The table lists 12 crystals of space group P6_3mc that contain silicon together with their density and volume per atom, as calculated with PBE in VASP 6.6.1. We did not calculate the mean atomic mass. It is simply worked out from the formula.

```
crystal,density (g/cm³),mean atomic mass (u),volume per atom (Å³)
SiSbSe,5.50,76.3,23.02
IrRuSi3,8.23,75.5,15.24
HfSiF,7.79,75.2,16.03
SiGe7,4.76,67.1,23.37
GaSi2,3.76,42.0,18.54
SiBBr,3.66,39.6,17.95
Si5Ge,2.82,35.5,20.92
Si,2.87,28.1,16.27
Si2GeC3,4.13,27.5,11.05
SiGeO4,2.38,27.5,19.19
Si7N,2.53,26.3,17.25
SiC,3.17,20.0,10.49
```

IrRuSi3 comes out on top for density with 8.23 g/cm³, while SiGeO4 sits at the bottom with 2.38 g/cm³. Where the mean atomic mass is higher, the density is usually higher too.

Si5Ge and Si2GeC3 go against this. The mean atomic mass of Si5Ge is higher (35.5 u versus 27.5 u), but its density, 2.82 g/cm³, is lower than the 4.13 g/cm³ of Si2GeC3. Although the atoms of Si5Ge are heavier than those of Si2GeC3, Si5Ge is less dense. Each atom in Si5Ge occupies 20.92 Å³, compared with 11.05 Å³ in Si2GeC3, and that larger volume accounts for the difference. Compare SiSbSe and IrRuSi3. Their mean atomic mass values, 76.3 u and 75.5 u, are nearly equal, whereas their density values, 5.50 g/cm³ and 8.23 g/cm³, are clearly apart.

As is usual for PBE, expect slightly larger volumes than measured and therefore slightly lower densities.